Below you will find 8 point defects in crystals that contain zinc, together with their change in volume per atom and distance to the site's neighbours. These numbers were calculated using SIESTA and PBEsol+D3(BJ).

```
crystal,crystal structure,defect,change in volume (%),mean distance to neighbours (Å)
Zn5HgTe4Se2,P3m1,25% Sb,-1.404,2.63
Zn3CdO4,P3m1,25% N,-0.754,1.96
MgZnSn2O6,R3,"Al-doped, cell of 40 atoms",-0.223,1.94
CaZn2P2,C2/m,"8.33% Si, +1.5% biaxial strain in the (11-20) plane",-0.138,2.42
Zn8SeS7,P3m1,4.17% Li,-0.138,2.33
MgZn4O5,Cm,"Al-doped, cell of 30 atoms",-0.133,1.80
ZnCdO2,Pmm2,"10% In, +1% biaxial strain in the (100) plane",0.306,2.11
MgZnO2,P-4m2,"Ag-doped, cell of 32 atoms",1.397,2.18
```

The distance to the site's neighbours ranges from 1.80 Å for Al-doped MgZn4O5 up to 2.63 Å for Zn5HgTe4Se2 with 25% Sb. For these crystals, the change in volume per atom and the distance to the site's neighbours do not appear to be related in any clear way.